Below are density and Fermi velocity for 6 crystals of four elements. The values come from LDA calculations run in CP2K.

| crystal | structure | density (g/cm³) | mean Fermi velocity (×10⁵ m/s) |
|---|---|---|---|
| AlTlPN | R3m | 6.84 | 5.8 |
| AlBBiAs | P3m1 | 6.75 | 8.8 |
| VSnBC | R3m | 6.54 | 2.4 |
| AlBSbAs | P3m1 | 4.85 | 5.1 |
| MgNiPI | Pmm2 | 4.26 | 3.7 |
| KTiPBr | R3m | 3.65 | 1.0 |

Of all entries, AlTlPN shows the highest density (6.84 g/cm³) and KTiPBr the lowest (3.65 g/cm³). Density and Fermi velocity tend to rise together. A higher density usually comes with a higher Fermi velocity. Against the trend, AlTlPN has a higher density than AlBBiAs, 6.84 g/cm³ against 6.75 g/cm³, and a Fermi velocity that is lower, 5.8 ×10⁵ m/s against 8.8 ×10⁵ m/s.